For 11 crystals of three elements, the static permittivity, basal-plane lattice thermal conductivity at 300 K and electronic permittivity were calculated with r2SCAN using the unnamed code, and the results are collected in the following table.

\begin{tabular}{lrrr}
\hline
crystal & static relative permittivity & basal-plane lattice thermal conductivity at 300 K (W/(m K)) & electronic relative permittivity \\
\hline
MgTiO3 (R3c) & 22 & 12.67 & 4.691 \\
GeSnO4 (I4\_1md) & 15 & 13.95 & 4.135 \\
Zr2N2O (I4/mmm) & 14 & 28.90 & 5.296 \\
LaVO4 (I4\_1/amd) & 12 & 7.20 & 3.914 \\
HfSiO4 (I4\_1/amd) & 12 & 19.32 & 3.707 \\
AlGa4P5 (I-4m2) & 11 & 58.35 & 8.922 \\
Zn2CdTe3 (P3m1) & 11 & 5.85 & 7.809 \\
AlGa4N5 (I-4m2) & 9 & 133.12 & 5.201 \\
AlCuSe2 (I-42d) & 9 & 5.71 & 6.955 \\
MgZnO2 (P-4m2) & 7 & 48.45 & 3.443 \\
Mg2SeS (I-42d) & 7 & 13.72 & 4.015 \\
\hline
\end{tabular}

The highest basal-plane lattice thermal conductivity at 300 K in the table belongs to AlGa4N5 (133.12 W/(m K)), while AlCuSe2 has the lowest (5.71 W/(m K)). For the crystals listed, the basal-plane lattice thermal conductivity at 300 K and the static permittivity appear to vary independently of each other.